## Computed density of states near the Fermi level and Drude plasma energy for a set of crystals of the CsCl type

The following table gives calculated values for the density of states near the Fermi level and Drude plasma energy of 10 crystals of the CsCl type. The calculations were carried out in VASP 6.6.1 with LDA.

```
crystal  DOS within 0.2 eV of the Fermi level (states/eV per atom)  Drude plasma energy (eV)
NbW                                                          0.543                     8.542
AlPd                                                         0.310                     8.200
WMo                                                          0.528                     7.944
VCr                                                          0.814                     7.792
GaRu                                                         0.870                     7.693
LiPd                                                         0.351                     7.401
CoSn                                                         1.072                     4.773
GaCo                                                         0.577                     4.416
TiAl                                                         1.160                     4.305
YMg                                                          1.214                     3.641
```

The density of states near the Fermi level ranges from 0.310 states/eV per atom for AlPd to 1.214 states/eV per atom for YMg. There is a general tendency for the density of states near the Fermi level to be lower where the Drude plasma energy is higher. The tendency does not hold for every pair. Compare NbW and LiPd: NbW has the higher Drude plasma energy (8.542 eV against 7.401 eV), while its density of states near the Fermi level is higher (0.543 states/eV per atom against 0.351 states/eV per atom). The same kind of deviation appears for GaRu and GaCo. The Drude plasma energy is higher for GaRu (7.693 eV) than for GaCo (4.416 eV), and yet GaRu has the higher density of states near the Fermi level, 0.870 states/eV per atom compared with 0.577 states/eV per atom.